Computed values of density and maximum atomic spin moment for crystals of four elements

For 10 crystals of four elements, the density and maximum atomic spin moment were calculated with PBEsol, using the unnamed code, and are given below.

```
crystal            density (g/cm³)  max. spin moment of an atom (μB)
SmCoPF (P4/nmm)              7.325                             5.380
ZrCrN2Cl (F222)              4.605                             2.189
Na2AlNiF7 (Imma)             3.393                             1.649
La2TiCoO6 (Fm-3m)            7.021                             0.859
TiVSn2S8 (C2/m)              3.912                             0.830
Lu2TiCoO6 (Fm-3m)            8.705                             0.735
Nb2AlCo7Mo3 (R3m)            9.302                             0.606
Nb2Co2CuAg (Pmma)            9.531                             0.459
TiTa2NbCo8 (R3m)            11.141                             0.221
TiMo3C2N2 (P3m1)             8.059                             0.213
```

In most cases, a higher density went with a smaller maximum atomic spin moment. The tendency did not hold for SmCoPF and TiVSn2S8. SmCoPF had a density of 7.325 g/cm³ and a maximum atomic spin moment of 5.380 μB, while TiVSn2S8 had 3.912 g/cm³ and 0.830 μB, so the higher density came with the larger maximum atomic spin moment. In the comparison of Nb2AlCo7Mo3 with TiMo3C2N2, the tendency was broken as well. The density of Nb2AlCo7Mo3 was higher than that of TiMo3C2N2 (9.302 g/cm³ against 8.059 g/cm³), but its maximum atomic spin moment was larger (0.606 μB against 0.213 μB). Of the crystals in the table, SmCoPF had the largest maximum atomic spin moment, at 5.380 μB, and TiMo3C2N2 the smallest, at 0.213 μB.